Below you'll find density, formation energy and mean nearest-neighbour distance of 19 crystals that contain tungsten, as calculated with PBE in VASP 6.6.1.

| crystal | structure | density (g/cm³) | formation energy (eV/atom) | mean nearest-neighbour distance (Å) |
|---|---|---|---|---|
| PdPtW6 | P4/mmm | 18.41 | 0.097 | 2.816 |
| W7Mo | P-4m2 | 17.54 | 0.085 | 2.612 |
| VWC2 | P-6m2 | 9.35 | −0.184 | 2.053 |
| TiVWN3 | P3m1 | 9.41 | −0.883 | 2.097 |
| TaW7 | P-4m2 | 18.31 | 0.058 | 2.624 |
| CrW2TeO12 | Pm | 5.59 | −1.586 | 1.806 |
| NiAgW2 | Pmmm | 14.73 | 0.471 | 2.603 |
| TiRu2W | Pmma | 12.17 | −0.285 | 2.609 |
| WSi2GeO8 | P3m1 | 2.92 | −1.975 | 1.667 |
| TaW2Si6 | C2/m | 9.44 | −0.361 | 2.641 |
| Zr3Ti3WN7 | Cm | 7.66 | −1.443 | 2.154 |
| PdW3Si3Ge2 | Fmm2 | 11.10 | 0.028 | 2.635 |
| ReW6Mo | P-4m2 | 17.74 | 0.099 | 2.604 |
| HfWN | Cm | 15.29 | −0.779 | 2.131 |
| WMo4 | I4/mmm | 11.60 | 0.344 | 2.649 |
| FeCoW4B4 | C2/m | 14.31 | −0.445 | 2.105 |
| WMoBr2N2 | P-6m2 | 8.49 | 0.355 | 2.370 |
| TaWMo2As2P2 | Pm | 10.11 | −0.435 | 2.497 |
| Co2WTeO8 | P2 | 6.88 | −1.281 | 1.929 |

In general, a larger mean nearest-neighbour distance comes with a higher formation energy in this table. Not every crystal follows the trend. For TaW2Si6 the mean nearest-neighbour distance is 2.641 Å, larger than the 2.370 Å of WMoBr2N2, and still its formation energy (−0.361 eV/atom) is lower than that of WMoBr2N2 (0.355 eV/atom). Another case that goes against the trend is PdW3Si3Ge2 versus NiAgW2. PdW3Si3Ge2 has the larger mean nearest-neighbour distance (2.635 Å against 2.603 Å), yet its formation energy of 0.028 eV/atom is lower than the 0.471 eV/atom of NiAgW2. Of all entries, PdPtW6 shows the largest mean nearest-neighbour distance, 2.816 Å, and WSi2GeO8 the smallest, 1.667 Å.